### Films with (111) faces and their calculated work function and density of states near the Fermi level

For 11 films with (111) faces, the work function and density of states near the Fermi level given here were obtained from LDA calculations carried out with SIESTA 5.4.2. The crystal structures used here had been relaxed beforehand with PBEsol.

| crystal | crystal structure | film | work function (eV) | DOS within 0.2 eV of the Fermi level (states/eV per atom) |
|---|---|---|---|---|
| CoPt3(111) | – | 11 Å, Co at the surface | 5.66 | 1.55 |
| Ti2Co3Pt15(111) | – | 11 Å, Ti at the surface | 5.42 | 1.48 |
| Fe2Co3Pt15(111) | – | 11 Å, Fe at the surface | 5.62 | 1.45 |
| MnNi3(111) | Cu3Au type | 4.0 Å | 4.85 | 1.35 |
| Co(111) | fcc | 6.0 Å | 5.21 | 1.35 |
| TiAg3(111) | Cu3Au type | 7.1 Å | 4.34 | 1.32 |
| Fe3W(111) | Cu3Au type | 6.2 Å | 5.20 | 1.31 |
| FeNi3(111) | Cu3Au type | 8.1 Å | 5.10 | 0.87 |
| Sn(111) | fcc | 16.4 Å | 4.19 | 0.55 |
| IrSn2(111) | fluorite | 7.3 Å | 4.51 | 0.53 |
| NiSi2(111) | fluorite | 15.6 Å | 4.67 | 0.32 |

In general, a larger work function goes along with a higher density of states near the Fermi level in this set. The tendency does not hold for every pair. Fe3W(111) has the larger work function (5.20 eV against 4.85 eV for MnNi3(111)), yet its density of states near the Fermi level of 1.31 states/eV per atom is lower than that of MnNi3(111), at 1.35 states/eV per atom. The work function ranges from 4.19 eV for Sn(111) up to 5.66 eV for CoPt3(111).